For this screening we calculated the formation energy and minimum optical phonon frequency of 9 crystals of two elements using SevenNet-0+D3(BJ) as implemented in SevenNet, and the results are collected in the table. The mean atomic mass listed for each crystal is fixed by its formula and is not an outcome of the calculations.

| crystal | structure | formation energy (eV/atom) | mean atomic mass (u) | min. optical phonon at Γ (cm⁻¹) |
|---|---|---|---|---|
| Al2O3 | R-3c | -3.14 | 20.39 | 285 |
| SiO2 | I4_1/amd | -2.69 | 20.03 | 306 |
| SnO2 | I4_1/amd | -1.71 | 50.24 | 128 |
| Si3N4 | I-43d | -1.20 | 20.04 | 256 |
| InSe | P6_3/mmc | -0.50 | 96.90 | 11 |
| Sb2S3 | R-3m | -0.35 | 67.94 | 41 |
| Sb2Se3 | R-3m | -0.31 | 96.09 | 39 |
| P2Se3 | P2_1/c | -0.01 | 59.77 | 15 |
| C5Br4 | P2_1/c | 0.07 | 42.19 | 19 |

- There is a general tendency for a higher formation energy to come with a lower minimum optical phonon frequency, with some exceptions.
- Compare Sb2Se3 with InSe: the formation energy is higher for Sb2Se3 (-0.31 eV/atom against -0.50 eV/atom), while the minimum optical phonon frequency is higher (39 cm⁻¹ against 11 cm⁻¹).
- Of all the crystals, 3 contain oxygen. Their mean formation energy is -2.51 eV/atom, against -0.38 eV/atom for the remaining ones.
- C5Br4 stands out with the highest formation energy in the table (0.07 eV/atom), and Al2O3 has the lowest formation energy (-3.14 eV/atom).